The values of change in volume per atom and distance to the site's neighbours shown here for 7 point defects in crystals that contain titanium come from PET-MAD-S 1.6 calculations carried out in UPET 0.3.1.

<table>
<tr><th>crystal</th><th>crystal structure</th><th>defect</th><th>change in volume (%)</th><th>mean distance to neighbours (Å)</th></tr>
<tr><td>TiNbCN</td><td>R3m</td><td>14.3% Cl</td><td>3.9</td><td>2.4960</td></tr>
<tr><td>Ti2AlW2C3</td><td>P3m1</td><td>16.7% Ge</td><td>-0.3</td><td>2.9409</td></tr>
<tr><td>TiCoSi</td><td>P-62m</td><td>16.7% Ge</td><td>1.1</td><td>2.4867</td></tr>
<tr><td>TiMoSi</td><td>Ima2</td><td>12.5% Ta</td><td>0.7</td><td>2.9436</td></tr>
<tr><td>ZrTiCu2</td><td>Cm</td><td>16.7% Ag</td><td>0.0</td><td>2.7448</td></tr>
<tr><td>Ti4C3</td><td>R-3m</td><td>Cd-doped, cell of 28 atoms</td><td>1.4</td><td>2.3915</td></tr>
<tr><td>TiAg</td><td>P4/nmm</td><td>25% In</td><td>2.2</td><td>2.9583</td></tr>
</table>

There is no clear trend linking the distance to the site's neighbours to the change in volume per atom in this set.